Listed here are 19 films with (001) faces together with their electron affinity, band gap and ionisation energy, which were obtained from HSE06@PBE calculations in GPAW. Before these calculations, the structures had been relaxed with r2SCAN.

| crystal | crystal structure | film | electron affinity (eV) | band gap (eV) | ionisation energy (eV) |
|---|---|---|---|---|---|
| Si3Ge2(001) | C2/m | 16.1 Å, H-capped | 3.46 | 1.50 | 5.0 |
| PtSnSe(001) | P2_13 | 12.7 Å | 4.61 | 0.88 | 5.5 |
| Na4ZnCdS4(001) | I222 | 10.9 Å | 2.43 | 3.14 | 5.6 |
| AlN(001) | rock salt | 10.1 Å | 1.16 | 4.45 | 5.6 |
| BaO2(001) | I4/mmm | 13.7 Å | 1.69 | 3.99 | 5.7 |
| AlAs(001) | Pa-3 | 10.4 Å | 3.85 | 1.90 | 5.7 |
| BaTeO3(001) | P2_1/m | 20.3 Å | 2.12 | 3.84 | 6.0 |
| BaMoS4(001) | I4_1/a | 8.1 Å | 3.97 | 2.40 | 6.4 |
| Na3SbS4(001) | I-43m | 10.7 Å | 3.80 | 3.16 | 7.0 |
| AlGaS3(001) | C2/m | 13.5 Å | 4.56 | 2.65 | 7.2 |
| LiBr(001) | rock salt | 8.3 Å | 1.46 | 5.93 | 7.4 |
| PbF2(001) | Pnma | 3.8 Å | 1.89 | 5.75 | 7.6 |
| Al2O3(001) | C2/m | 10.9 Å | 3.19 | 4.70 | 7.9 |
| MgGeO3(001) | Pnma | 9.9 Å | 4.53 | 3.59 | 8.1 |
| BaWO4(001) | I4_1/a | 9.4 Å | 1.80 | 6.33 | 8.1 |
| Ge2SnO6(001) | C2/c | 5.3 Å | 5.42 | 2.79 | 8.2 |
| GeO2(001) | rutile | 4.3 Å | 5.96 | 2.28 | 8.2 |
| SrWO4(001) | I4_1/a | 5.9 Å | 1.92 | 6.34 | 8.3 |
| ZrGeO4(001) | I4_1/a | 5.3 Å | 3.10 | 5.58 | 8.7 |

The smallest band gap is found for PtSnSe(001) (0.88 eV), the largest band gap for SrWO4(001) (6.34 eV). Crystals with a larger band gap tend to have a smaller electron affinity. An exception is Ge2SnO6(001): its band gap (2.79 eV) is larger than that of Si3Ge2(001) (1.50 eV), yet its electron affinity, 5.42 eV, is larger than that of Si3Ge2(001) (3.46 eV).